# Comparing point defects in crystals that contain magnesium by distance to the site's neighbours, maximum atomic spin moment, change in volume per atom and maximum gap near the Fermi level

This step of the workflow collects the distance to the site's neighbours, maximum atomic spin moment, change in volume per atom and maximum gap near the Fermi level of 9 point defects in crystals that contain magnesium, each calculated with PBE using VASP 6.6.1.

```
crystal    crystal structure                                                                 defect  mean distance to neighbours (Å)  max. spin moment of an atom (μB)  change in volume (%)  max. gap near the Fermi level (eV)
BaMgSe2                 R-3m                                             Bi-doped, cell of 28 atoms                             3.04                               0.3                  2.59                                0.70
MgZn3O4                 P3m1                                             Au-doped, cell of 32 atoms                             2.25                               0.4                  2.05                                0.43
Mg2GeSnO6                 R3                                             Bi-doped, cell of 40 atoms                             2.25                               0.2                  1.42                                1.38
MgZnO2                 P-4m2                                              N-doped, cell of 32 atoms                             2.02                               0.5                  0.58                                1.12
Mg2Zn3O5                C2/m                                              N-doped, cell of 30 atoms                             2.12                               0.3                  0.17                                1.43
MgZn4Se4S                R3m                                             As-doped, cell of 30 atoms                             2.52                               0.3                  0.13                                0.88
Mg2CdO3                I-4m2                                                                 10% Cu                             2.02                               0.6                 -0.23                                0.29
MgZnSe2                P-4m2                                                               12.5% Fe                             2.47                               3.3                 -1.00                                0.85
MgTe                  Cmc2_1  As-doped, +1.5% biaxial strain in the (10-10) plane, cell of 32 atoms                             2.67                               0.2                 -1.45                                1.88
```

- Among the crystals, 3 contain selenium. Their mean maximum atomic spin moment is 1.3 μB, compared with 0.4 μB for the remaining ones.
- In this table, a larger maximum gap near the Fermi level mostly goes along with a smaller maximum atomic spin moment.
- Bi-doped BaMgSe2 and N-doped MgZnO2 are one counterexample. The maximum gap near the Fermi level of N-doped MgZnO2 (1.12 eV) is larger than that of Bi-doped BaMgSe2 (0.70 eV), but the maximum atomic spin moment of N-doped MgZnO2 (0.5 μB) is larger than that of Bi-doped BaMgSe2 (0.3 μB).